**Table of volume per atom and minimum optical phonon frequency for crystals that contain platinum**

For 13 crystals that contain platinum, we calculated the volume per atom and minimum optical phonon frequency with PET-OMat-S, using UPET. The results are collected in the table below. The mean atomic mass needs no calculation beyond the formula of each crystal.

```
crystal,structure,volume per atom (Å³),mean atomic mass (u),min. optical phonon at Γ (cm⁻¹)
ScIn3Pt2,R3m,22.498,130,55
ScPtSb,half-Heusler,21.743,121,146
In2Hg3Pt3,Pm,21.413,177,28
Pt2P,antifluorite,15.925,140,118
Pt7Si4,Imm2,15.021,134,32
PtRhIr2,P4/mmm,15.014,171,101
TiCuPtW,P4mm,14.929,123,106
PtIrSi2,Pmc2_1,14.903,111,51
Al4Ni3Cu2Pt,P3m1,14.006,61,73
Al6CoPtRh4,P4/mmm,13.423,69,52
Ni2PtRuSi4,Pm,13.275,66,108
Fe2NiPt,Cmmm,12.717,91,113
CoPtO2,R-3m,10.492,72,156
```

Crystals with a higher mean atomic mass mostly show a larger volume per atom too, although not every pair need follow this. The trend does not hold for PtRhIr2 and ScPtSb. Although the mean atomic mass of PtRhIr2 is higher (171 u versus 121 u), its volume per atom (15.014 Å³) is smaller than that of ScPtSb (21.743 Å³).

At the top end of the volume per atom values sits ScIn3Pt2 with 22.498 Å³. At the bottom end is CoPtO2 with 10.492 Å³. For ScPtSb and TiCuPtW the mean atomic mass is nearly the same, 121 u and 123 u, whereas the volume per atom differs clearly: 21.743 Å³ for ScPtSb and 14.929 Å³ for TiCuPtW.